For 13 point defects in crystals that contain selenium, I calculated outward shift of the neighbours and defect formation energy with PET-OMat-S in UPET, and the table collects them.

| crystal | crystal structure | defect | mean outward shift of neighbours (Å) | defect formation energy (eV) |
|---|---|---|---|---|
| SnSe2 | Fd-3m | Sn vacancy, cell of 23 atoms | 0.4 | 3.3 |
| Pb7TeSe5S | R3m | Se vacancy (site 2 of 5), cell of 41 atoms | 0.2 | 2.0 |
| BiSbTe2Se | – | Te-on-Sb antisite, sheet, cell of 20 atoms | 0.1 | 1.0 |
| Ge2SnTe2Se | P3m1 | Sn vacancy, cell of 23 atoms | 0.1 | 0.8 |
| Zr2SeC | R-3m | C vacancy, cell of 27 atoms | 0.1 | 2.8 |
| AlCuSiSe4 | I-4 | Cu-on-Si antisite, cell of 35 atoms | 0.1 | 2.0 |
| HfPtTe2Se2 | – | Te-on-Se antisite (next to 1 Hf and 2 Pt), sheet, cell of 36 atoms | 0.1 | 0.1 |
| BaLiAgGeSe4 | I-4 | Li vacancy, cell of 31 atoms | 0.0 | 2.1 |
| WSeS | – | W vacancy, sheet, cell of 35 atoms | 0.0 | 4.8 |
| PtSeS | – | S-on-Se antisite, sheet, cell of 36 atoms | 0.0 | -0.1 |
| YHSe | P-6m2 | Se vacancy, cell of 23 atoms | 0.0 | 4.2 |
| Cd2TeSe | P3m1 | Se-on-Te antisite, cell of 36 atoms | -0.1 | -0.4 |
| CdSe | wurtzite | Se vacancy, cell of 35 atoms | -0.3 | 1.4 |

Comparing defect formation energy with outward shift of the neighbours across the table, I don't see a clear pattern. If you take the 5 crystals that contain tellurium, their defect formation energy averages 0.7 eV, while the rest come to 2.6 eV. The W vacancy in WSeS has the highest defect formation energy here (4.8 eV), and the Se-on-Te antisite in Cd2TeSe the lowest (-0.4 eV).

For these defects, the charge is neutral and the reference for exchanged atoms is the pure elements.